### Minimum optical phonon frequency, Young's modulus, mean nearest-neighbour distance and Poisson's ratio across a set of crystals that contain indium

I ran PET-MAD-S 1.6 calculations in UPET 0.3.1 for 10 crystals that contain indium, and the table gives the resulting minimum optical phonon frequency, Young's modulus, mean nearest-neighbour distance and Poisson's ratio.

| crystal | min. optical phonon at Γ (cm⁻¹) | Young's modulus (GPa) | mean nearest-neighbour distance (Å) | Poisson's ratio |
|---|---|---|---|---|
| GaIn3Sb3N (Amm2) | 37.32 | 58.98 | 2.410 | 0.318 |
| AlGaIn4Sb6 (Cm) | 38.32 | 59.27 | 2.754 | 0.278 |
| GaIn3Sb3P (Pmm2) | 37.48 | 61.86 | 2.686 | 0.287 |
| InAuPdSn (P3m1) | 79.46 | 64.99 | 2.760 | 0.379 |
| AlIn4Sb2P3 (R3m) | 29.94 | 67.56 | 2.582 | 0.299 |
| GaIn2Sb2P (Cm) | 52.20 | 69.42 | 2.536 | 0.272 |
| Ga4In2As5P (Pm) | 46.64 | 89.73 | 2.450 | 0.257 |
| Y2In5N7 (R-3m) | 54.17 | 244.18 | 2.351 | 0.262 |
| ScInN2 (P4/nmm) | 118.19 | 302.55 | 2.237 | 0.237 |
| ScAl2InN4 (R-3m) | 124.58 | 372.07 | 2.121 | 0.226 |

The lowest minimum optical phonon frequency belonged to AlIn4Sb2P3 (29.94 cm⁻¹) and the highest minimum optical phonon frequency to ScAl2InN4 (124.58 cm⁻¹). There was a general tendency for a higher minimum optical phonon frequency to go with a higher Young's modulus. AlGaIn4Sb6 and AlIn4Sb2P3 did not fit this. The minimum optical phonon frequency of AlGaIn4Sb6 was higher (38.32 cm⁻¹ against 29.94 cm⁻¹), but its Young's modulus was lower, 59.27 GPa against 67.56 GPa. For the 5 crystals that contain antimony, the minimum optical phonon frequency averaged 39.05 cm⁻¹, compared with 84.61 cm⁻¹ for the remaining ones.

Whether all of these crystals can be made was not something the calculations could show, and a few exist only on paper.